Calculated minimum direct gap and ionisation energy of sheets that contain selenium

The table lists the minimum direct gap and ionisation energy of 13 sheets that contain selenium, calculated with r2SCAN in GPAW 26.7.0. These calculations start from structures that had already been relaxed with PBE+D3(BJ).

| crystal | form | minimum direct gap (eV) | ionisation energy (eV) |
|---|---|---|---|
| HfSe2 | turned 180°, Se over Se | 1.746 | 5.8 |
| Bi2Se3 | single layer | 1.544 | 6.2 |
| Al2SeS | 3 layers | 2.838 | 5.9 |
| MoSe2 | turned 180°, Se over Se | 1.649 | 5.5 |
| GaSe | turned 180°, Se over Ga | 2.056 | 5.8 |
| Hf2TiSe6 | single layer | 0.831 | 5.6 |
| TiSeS | single layer | 1.166 | 6.5 |
| GeSnSe4 | 2 layers | 0.525 | 6.0 |
| ZrSe2 | 4 layers | 1.332 | 5.8 |
| InSe | turned 180°, Se over In | 1.505 | 5.9 |
| Ga2SeS | 2 layers | 2.296 | 5.9 |
| SnSe2 | parallel, Se over a deeper Se | 1.224 | 6.3 |
| PtSe2 | 2 layers | 0.943 | 5.0 |

Knowing the minimum direct gap of a crystal in this set gives little indication of its ionisation energy.